A table of density, formation energy and volume per atom for crystals of space group P-6m2

For this exercise we took 17 crystals of space group P-6m2 and calculated their density, formation energy and volume per atom with r2SCAN+D3(BJ), using VASP 6.6.1. The results are in the table. The mean atomic mass depended only on the formula, so it was not part of the calculated results.

| crystal | mean atomic mass (u) | density (g/cm³) | formation energy (eV/atom) | volume per atom (Å³) |
|---|---|---|---|---|
| HgSnTeSe | 131.47 | 6.04 | -0.038 | 36.12 |
| TaAsI | 127.59 | 8.91 | -0.214 | 23.77 |
| ReTeS | 115.29 | 9.04 | -0.065 | 21.17 |
| Mo2TeSe3 | 92.74 | 7.12 | -0.618 | 21.62 |
| TiWSe4 | 91.27 | 7.14 | -0.874 | 21.23 |
| WSnSe2S2 | 87.44 | 6.78 | -0.396 | 21.43 |
| NbWSe2S2 | 83.13 | 6.94 | -0.947 | 19.89 |
| MoSeS | 68.99 | 5.99 | -0.893 | 19.12 |
| Nb3ReS8 | 60.12 | 5.25 | -1.062 | 19.01 |
| MoSn3S8 | 59.05 | 4.60 | -0.385 | 21.32 |
| TiSnS4 | 49.14 | 3.89 | -0.804 | 20.97 |
| HfZnGa2O6 | 47.93 | 6.95 | -2.128 | 11.45 |
| ZnGa2GeO6 | 37.34 | 5.81 | -1.717 | 10.68 |
| Ga2CuSiO6 | 32.71 | 5.23 | -1.825 | 10.39 |
| ZnSiN2 | 30.37 | 4.42 | 0.282 | 11.40 |
| InB2N3 | 29.74 | 4.24 | 0.034 | 11.64 |
| AlB2N3 | 15.10 | 2.29 | -0.662 | 10.94 |

The density was highest for ReTeS at 9.04 g/cm³ and lowest for AlB2N3 at 2.29 g/cm³. The mean atomic mass and the density tended to move together. Crystals whose mean atomic mass was higher mostly had a density that was higher. The trend breaks for HgSnTeSe and TiWSe4. Although the mean atomic mass of HgSnTeSe is higher (131.47 u, compared with 91.27 u for TiWSe4), the density of HgSnTeSe is lower (6.04 g/cm³, compared with 7.14 g/cm³). At first it may seem odd that HgSnTeSe was less dense than TiWSe4 while having heavier atoms. The explanation was the space each atom occupied, 36.12 Å³ for HgSnTeSe against 21.23 Å³ for TiWSe4. Density is mean atomic mass divided by volume per atom, and here the volume won. MoSeS was also an exception: its mean atomic mass was higher than that of HfZnGa2O6 (68.99 u against 47.93 u), yet its density was lower (5.99 g/cm³ against 6.95 g/cm³). Although the atoms of MoSeS were heavier, it was the less dense of the two. The reason was that they took up more room: 19.12 Å³ per atom against 11.45 Å³ for HfZnGa2O6. Density is the mean atomic mass divided by the volume per atom, so the larger volume more than made up for the extra mass. It was also useful to average by group. For the 3 crystals that contain nitrogen, the mean density came to 3.65 g/cm³, compared with 6.41 g/cm³ for the remaining crystals.